Films with (11-20) faces: mean nearest-neighbour distance and minimum direct gap

Calculations with PBEsol in the unnamed plane-wave code supplied the mean nearest-neighbour distance and minimum direct gap shown for the 14 films with (11-20) faces in this table.

| crystal | crystal structure | film | mean nearest-neighbour distance (Å) | minimum direct gap (eV) |
|---|---|---|---|---|
| InCuO2(11-20) | R-3m | 9.9 Å | 1.89 | 0.30 |
| AlGa2BAs4(11-20) | P3m1 | 5.8 Å | 2.29 | 0.31 |
| Al3InSb3As(11-20) | R3m | 13.0 Å | 2.58 | 0.35 |
| AlB2AsP2(11-20) | P3m1 | 6.7 Å | 2.03 | 0.52 |
| GaHgSbTe(11-20) | R3m | 6.6 Å | 2.66 | 0.66 |
| Al2TeC(11-20) | R3m | 7.2 Å | 2.09 | 0.87 |
| HfSiC2(11-20) | R3m | 6.6 Å | 1.91 | 0.88 |
| In2O3(11-20) | R-3c | 5.5 Å | 2.08 | 0.91 |
| Al2Ga3As5(11-20) | R3m | 8.0 Å | 2.43 | 1.41 |
| CdSnO3(11-20) | R-3 | 5.5 Å | 2.05 | 1.41 |
| MgZnO2(11-20) | R3m | 6.5 Å | 1.90 | 1.93 |
| KBiS2(11-20) | R-3m | 8.2 Å | 2.71 | 2.05 |
| Mg2TeS(11-20) | P3m1 | 10.7 Å | 2.53 | 2.37 |
| Be3CdSeS3(11-20) | R3m | 3.6 Å | 2.08 | 3.25 |

The minimum direct gap ranges from 0.30 eV for InCuO2(11-20) to 3.25 eV for Be3CdSeS3(11-20). Within this table there is no discernible connection between the minimum direct gap and the mean nearest-neighbour distance. Taking only the 3 crystals that contain sulfur, the minimum direct gap averages 2.56 eV, whereas the others average 0.87 eV.